## Poisson's ratio, lattice parameter a and lattice parameter b in a set of crystals of space group P1 that contain sulfur

We calculated the Poisson's ratio, lattice parameter a and lattice parameter b of 7 crystals of space group P1 that contain sulfur with PET-OMat-S+D3(BJ), using UPET 0.3.1, and the results are collected in the table.

```
crystal,Poisson's ratio,a (Å),b (Å)
InCuTeS,0.3454,7.1525,7.1458
BiSb5Te3Se4S2,0.2821,7.1822,7.1775
ZnCd8Hg3Se10S2,0.3700,8.2062,8.5613
In2Cu2TeSeS2,0.3478,7.0293,7.0298
In4Sb4Te10SeS,0.3597,8.4700,8.5082
Ga3InS6,0.2367,6.5139,6.5279
ZnCd4HgSe5S,0.3654,8.1462,8.4975
```

The Poisson's ratio and the lattice parameter b tend to move together. A higher Poisson's ratio usually comes with a larger lattice parameter b, but not in every case. The tendency does not always hold. For In2Cu2TeSeS2 the Poisson's ratio is 0.3478, for BiSb5Te3Se4S2 it is 0.2821. The lattice parameter b of In2Cu2TeSeS2 is 7.0298 Å, which is smaller than the 7.1775 Å of BiSb5Te3Se4S2. The highest Poisson's ratio in the table belongs to ZnCd8Hg3Se10S2, at 0.3700, and the lowest to Ga3InS6, at 0.2367.